Using the unnamed code with r2SCAN, the density, formation energy, maximum zone-centre phonon frequency without LO shift and minimum optical phonon frequency were calculated for 12 crystals that contain molybdenum, and the table below gives the values.

| crystal | density (g/cm³) | formation energy (eV/atom) | max. phonon at Γ, no LO shift (cm⁻¹) | min. optical phonon at Γ (cm⁻¹) |
|---|---|---|---|---|
| AlMoO4 (Cmmm) | 5.3 | -2.5666 | 864.32 | 154.2 |
| TiMoC (I4_1md) | 6.7 | -0.4736 | 696.90 | 174.8 |
| Ti2Mo2CN (I-4m2) | 6.9 | -0.6599 | 738.68 | 112.3 |
| NbMoSiC (P-6m2) | 7.1 | -0.3944 | 583.10 | 113.4 |
| MoP (NiAs type) | 7.3 | -0.6485 | 457.62 | 171.0 |
| TiMoN (I4_1md) | 7.3 | -0.9127 | 614.64 | 118.8 |
| Zr2MoC (P6_3/mmc) | 7.4 | -0.2514 | 515.56 | -73.0 |
| Nb2Mo (P-3m1) | 9.1 | -0.0746 | 199.33 | 171.8 |
| MoSn2 (I4/mmm) | 9.5 | 0.1630 | 219.06 | 149.9 |
| AgMo3 (Pm-3n) | 10.4 | 0.4316 | 228.59 | 101.1 |
| WMoSiC (P3m1) | 10.6 | -0.0429 | 605.51 | 168.5 |
| HfMoC (P3m1) | 11.3 | -0.5074 | 619.53 | 123.8 |

A tendency can be seen for the formation energy to be lower in crystals whose maximum zone-centre phonon frequency without LO shift is higher. For WMoSiC and MoP the tendency does not hold. With 605.51 cm⁻¹, the maximum zone-centre phonon frequency without LO shift of WMoSiC is higher than the 457.62 cm⁻¹ of MoP, yet its formation energy, -0.0429 eV/atom, is higher than -0.6485 eV/atom. Among these crystals, the highest formation energy belongs to AgMo3 (0.4316 eV/atom) and the lowest formation energy to AlMoO4 (-2.5666 eV/atom). In the table, negative phonon frequencies stand for imaginary frequencies, which indicate that the structure is not stable in this form.